We calculated the transverse speed of sound and elastic constant C13 of 12 crystals of space group P-3m1 with PBEsol, using the unnamed code, and the results are collected in the table. The mean atomic mass is not a calculated result. It follows directly from the formula.

| crystal | transverse speed of sound (km/s) | mean atomic mass (u) | C13 (GPa) |
|---|---|---|---|
| BaSr2Ti3O9 | 4.6 | 40.01 | 105 |
| Sr3Ti2RuO9 | 4.3 | 40.24 | 125 |
| Sc2InN3 | 4.6 | 41.13 | 102 |
| ScInN2 | 3.3 | 46.95 | 104 |
| Sr2MgS3 | 3.1 | 49.29 | 39 |
| Y3Mg2Al | 2.9 | 57.05 | 16 |
| Ge3SeS2 | 3.2 | 60.16 | 47 |
| TaMo2C2N | 3.7 | 68.48 | 254 |
| Ta2VC3 | 4.2 | 74.81 | 216 |
| HfW2C3 | 3.6 | 97.03 | 251 |
| MgCdTe2 | 1.5 | 97.98 | 39 |
| SiSn5 | 2.1 | 103.61 | 25 |

As a rule, though not a strict one, the crystals with a higher transverse speed of sound are also those with a higher elastic constant C13. The tendency does not always hold. For Sc2InN3 the transverse speed of sound is 4.6 km/s, for HfW2C3 it is 3.6 km/s. The elastic constant C13 of Sc2InN3 is 102 GPa, which is lower than the 251 GPa of HfW2C3.

Grouping by whether they contain carbon, we find a mean elastic constant C13 of 240 GPa for the 3 that do and 67 GPa for those that do not. The elastic constant C13 spans from 16 GPa for Y3Mg2Al up to 254 GPa for TaMo2C2N.